Calculated band gaps: crystals that contain aluminium

For 12 crystals that contain aluminium, we calculated the band gaps with revPBE, using PySCF 2.15.1. The results are collected in the table. The crystal structures were relaxed beforehand with PBE, a different method from the one used for these calculations. You do not need a calculation for the mean atomic mass: it is determined by the formula alone.

| crystal | structure | mean atomic mass (u) | band gap (eV) |
|---|---|---|---|
| Al2CoCu | P4/mmm | 44.11 | 0.000 |
| GaAlP2 | P-4m2 | 39.66 | 1.736 |
| Al3GaAsP3 | Pmm2 | 39.81 | 1.587 |
| AlN | wurtzite | 20.49 | 4.204 |
| TaAlCo2 | P4/mmm | 81.45 | 0.000 |
| Al2NiCu | P4/mmm | 44.05 | 0.000 |
| AlGaAsN | P3m1 | 46.41 | 0.000 |
| GaAl3N4 | P-43m | 25.84 | 3.465 |
| Al4Sb3As | P-43m | 68.52 | 0.760 |
| AlN | P6_3/mmc | 20.49 | 3.497 |
| Al2InBN4 | P3m1 | 29.45 | 1.251 |
| Al3InAsP3 | Pmm2 | 45.45 | 1.570 |

On the whole, the band gap falls as the mean atomic mass rises: where the mean atomic mass is higher, the band gap is mostly smaller. Not every pair fits. Take Al4Sb3As (mean atomic mass 68.52 u, band gap 0.760 eV) and Al2CoCu (mean atomic mass 44.11 u, band gap 0.000 eV): Al4Sb3As has the higher mean atomic mass, yet its band gap is larger. A further exception appears when Al3GaAsP3 is compared with Al2InBN4. The mean atomic mass of Al3GaAsP3 is higher, at 39.81 u versus 29.45 u, while the band gap of Al3GaAsP3 is larger, at 1.587 eV versus 1.251 eV. If you split the table into the 5 crystals that contain nitrogen and the rest, the mean band gap is 2.483 eV for the first group and 0.808 eV for the second. Band gaps calculated with revPBE are usually smaller than measured ones.